Summary of formation energy and band gap across crystals that contain zinc

This table holds formation energy and band gap of 9 crystals that contain zinc, each computed with PBEsol using VASP 6.6.1.

| crystal | formation energy (eV/atom) | band gap (eV) |
|---|---|---|
| MgZnCd4N4 (P4/nmm) | 0.3609 | 0.000 |
| Mg5Zn5AgAu (Pm) | −0.0186 | 0.000 |
| NbZn2 (cubic Laves) | −0.1840 | 0.000 |
| ZnGa2SiAs4 (I-42m) | −0.2410 | 0.762 |
| ZnHg3TeSe2S (Pm) | −0.2438 | 0.000 |
| Zn4CdTe5 (I-4m2) | −0.3883 | 1.044 |
| Zn5HgSe2S4 (Cm) | −0.6562 | 1.187 |
| ZnWO4 (F-43m) | −1.9240 | 5.080 |
| Mg3ZnGe2O8 (R-3m) | −2.2408 | 2.340 |

The formation energy spans −2.2408 eV/atom (Mg3ZnGe2O8) to 0.3609 eV/atom (MgZnCd4N4). In most cases a higher formation energy comes with a smaller band gap. ZnGa2SiAs4 and ZnHg3TeSe2S run against this: ZnGa2SiAs4 has the higher formation energy (−0.2410 eV/atom against −0.2438 eV/atom), yet its band gap is larger, 0.762 eV against 0.000 eV.